# Crystals of space group Cmmm and their calculated minimum direct gaps

What you see in the table are the minimum direct gaps of 10 crystals of space group Cmmm, calculated with G0W0@PBEsol using VASP 6.6.1. The geometry of each crystal comes from an earlier relaxation with PBEsol. We didn't compute the mean atomic mass. It is set by the formula of each crystal.

\begin{tabular}{lrr}
\hline
crystal & mean atomic mass (u) & minimum direct gap (eV) \\
\hline
Sc3InN4 & 38.2 & 1.77 \\
ZrSiO4 & 30.6 & 3.29 \\
BaO2 & 56.4 & 3.88 \\
SiSn3O8 & 42.7 & 2.98 \\
SnSiO4 & 35.1 & 4.17 \\
GeSnO4 & 42.6 & 2.67 \\
HfSi3O8 & 32.6 & 5.60 \\
HfSiO4 & 45.1 & 3.85 \\
HfSnO4 & 60.2 & 3.98 \\
TiSiO4 & 23.3 & 2.94 \\
\hline
\end{tabular}

If you look for a relation between the mean atomic mass and the minimum direct gap here, you won't find a clear one. The minimum direct gap increases steadily in TiSiO4 2.94 eV, ZrSiO4 3.29 eV, HfSiO4 3.85 eV, where one element steps down its group in the periodic table.